# Calculated values: maximum gap near the Fermi level and change in volume per atom of point defects in crystals that contain gallium

We calculated the maximum gap near the Fermi level and change in volume per atom of 6 point defects in crystals that contain gallium with PBE in VASP. The table collects the results.

| crystal | crystal structure | defect | max. gap near the Fermi level (eV) | change in volume (%) |
|---|---|---|---|---|
| Al5GaN6 | P31m | 16.7% C | 2.938 | 3.119 |
| GaInO3 | R-3 | Sn-doped, cell of 40 atoms | 1.184 | 2.684 |
| ZnGa2S4 | I-4 | Pb-doped, cell of 35 atoms | 1.113 | 2.065 |
| GaP | I-4m2 | 6.25% Sn, +2.4% biaxial strain in the (001) plane | 1.082 | 1.117 |
| Ga7AsP6 | Imm2 | Ge-doped, cell of 28 atoms | 0.763 | 1.139 |
| AlGa2In3P6 | P3m1 | Hg-doped, cell of 36 atoms | 0.698 | 0.960 |

The maximum gap near the Fermi level ranges from 0.698 eV for Hg-doped AlGa2In3P6 to 2.938 eV for Al5GaN6 with 16.7% C. As a tendency, a larger maximum gap near the Fermi level is found together with a larger change in volume per atom. Against this tendency, Ge-doped Ga7AsP6 has a larger change in volume per atom than GaP with 6.25% Sn (1.139 % and 1.117 %) and still a smaller maximum gap near the Fermi level (0.763 eV and 1.082 eV). The mean maximum gap near the Fermi level is 0.848 eV for the 3 crystals that contain phosphorus and 1.745 eV for the others.